Calculated minimum direct gap and ionisation energy for sheets that contain cadmium

This table holds minimum direct gap and ionisation energy for 7 sheets that contain cadmium. The values come from PBEsol+D3(BJ) calculations run in GPAW 26.7.0. These calculations start from structures that had already been relaxed with PBE+D3(BJ).

```
crystal              form  minimum direct gap (eV)  ionisation energy (eV)
CdI2             2 layers                    2.630                   6.184
Cd3HgBr3Cl5  single layer                    2.714                   7.390
Cd2HgCl6     single layer                    2.919                   7.708
ZnCdCl4          2 layers                    3.875                   7.927
MgCdCl4          3 layers                    3.877                   7.856
ZnCd2Cl6     single layer                    3.939                   7.901
CaCdCl4      single layer                    4.072                   8.055
```

- The largest minimum direct gap in the table belongs to CaCdCl4, at 4.072 eV. At the other end is CdI2, with 2.630 eV.
- Crystals with a larger minimum direct gap mostly have a higher ionisation energy as well.
- An exception appears with MgCdCl4 (minimum direct gap 3.877 eV, ionisation energy 7.856 eV) and ZnCdCl4 (minimum direct gap 3.875 eV, ionisation energy 7.927 eV): the crystal with the larger minimum direct gap, MgCdCl4, has the lower ionisation energy.